For 10 films with (110) faces that contain cobalt, the surface energy and mean nearest-neighbour distance given below were calculated with PET-OMat-S in UPET.

\begin{tabular}{lrrrr}
\hline
crystal & crystal structure & film & surface energy (J/m²) & mean nearest-neighbour distance (Å) \\
\hline
VCoSi(110) & half-Heusler & 9.6 Å & 2.51 & 2.29 \\
Co(110) & fcc & 4.9 Å & 2.47 & 2.39 \\
CoNi(110) & P4/mmm & 3.5 Å & 2.45 & 2.37 \\
MnCo(110) & CsCl type & 7.9 Å & 2.39 & 2.41 \\
CoMoSi(110) & half-Heusler & 5.8 Å & 1.95 & 2.33 \\
Mn2CoPd(110) & P4/mmm & 8.3 Å & 1.81 & 2.51 \\
ScHfCo2(110) & Heusler & 6.7 Å & 1.65 & 2.63 \\
AlCo2Pt(110) & Pmmm & 4.3 Å & 1.42 & 2.48 \\
Ga3Co2Ir(110) & P4/mmm & 6.2 Å & 1.29 & 2.50 \\
CoOsSb4(110) & P2/m & 8.5 Å & 0.81 & 2.52 \\
\hline
\end{tabular}

Crystals with a higher surface energy tend to have a smaller mean nearest-neighbour distance. One departure from this trend concerns Co(110) and CoMoSi(110). Although the surface energy of Co(110) is higher (2.47 J/m² versus 1.95 J/m²), its mean nearest-neighbour distance is larger (2.39 Å versus 2.33 Å). At the top of the surface energy scale stands VCoSi(110) with 2.51 J/m², at the bottom CoOsSb4(110) with 0.81 J/m².